Table of density, volume per atom and effective hole mass for crystals of four elements

I used the unnamed code with r2SCAN+D3(BJ) to calculate the density, volume per atom and effective hole mass of 14 crystals of four elements. The table collects the results. These results say nothing about whether each crystal can be made. Some of the crystals have so far been described only on paper.

```
crystal                density (g/cm³)  volume per atom (Å³)  hole mass (mₑ)
H4CN2O (P2_12_12)                1.547                 8.056           3.629
Hf4PtSe8S2 (P3m1)                7.425                23.929           1.638
Na2La2Si3O10 (I4/mmm)            5.221                10.627           1.282
ZrHf2GeO8 (R3m)                  8.690                10.332           1.104
LaAl2BiO6 (P4_2/mcm)             7.724                10.703           1.022
Sc4TeSeC2 (R3m)                  3.855                22.097           0.850
Al2CuAgS4 (I-42m)                3.785                19.393           0.701
Al2GaInN4 (P-42m)                5.218                11.716           0.527
Zn5CdTe5S (P3m1)                 5.570                27.561           0.346
Cu6Hg3As4S12 (R3)                5.530                20.027           0.311
Ga4TeSeS2 (P3m1)                 4.682                24.364           0.272
ZnCd3Te3Se (R3m)                 5.739                31.264           0.247
In8TeSe6S (Cm)                   5.365                30.021           0.235
AlGa2In3Sb6 (Cm)                 5.450                31.518           0.082
```

There is no clear tendency linking the density with the volume per atom among these crystals. For reference, density equals mean atomic mass divided by volume per atom. If the mass is given in u and the volume in Å³, a factor of 1.6605 converts the result to g/cm³. A similar density does not mean a similar volume per atom here: Cu6Hg3As4S12 (5.530 g/cm³) and AlGa2In3Sb6 (5.450 g/cm³) have a volume per atom of 20.027 Å³ and 31.518 Å³.